Results for crystals of two elements: formation energy, basal-plane Drude plasma energy and c-axis phonon-limited resistivity at 300 K

The table lists formation energy, basal-plane Drude plasma energy and c-axis phonon-limited resistivity at 300 K for 9 crystals of two elements. I calculated every value with PBEsol, running the unnamed code.

```
crystal,formation energy (eV/atom),basal-plane Drude plasma energy (eV),c-axis phonon-limited resistivity at 300 K (μΩ cm)
Cu2Ir (CdI2 type),0.08,6.96,7.7
WMo2 (P-3m1),-0.01,8.08,5.2
CdAg2 (R-3m),-0.03,7.90,3.3
Al3Ag (P-6m2),-0.03,8.73,7.3
IrW (P4/mmm),-0.29,7.65,7.8
Ti2Al (P6_3/mmc),-0.32,3.01,41.8
WP (NiAs type),-0.43,5.41,10.8
ReB2 (P6_3/mmc),-0.47,4.56,2.8
ZrAs (NiAs type),-1.14,3.44,26.4
```

The highest basal-plane Drude plasma energy belongs to Al3Ag (8.73 eV), while Ti2Al has the lowest (3.01 eV). Crystals with a higher basal-plane Drude plasma energy mostly have a higher formation energy as well, though not in every case. Compare Al3Ag with Cu2Ir. The basal-plane Drude plasma energy of Al3Ag is higher (8.73 eV against 6.96 eV), and still its formation energy of -0.03 eV/atom is lower than that of Cu2Ir, which is 0.08 eV/atom.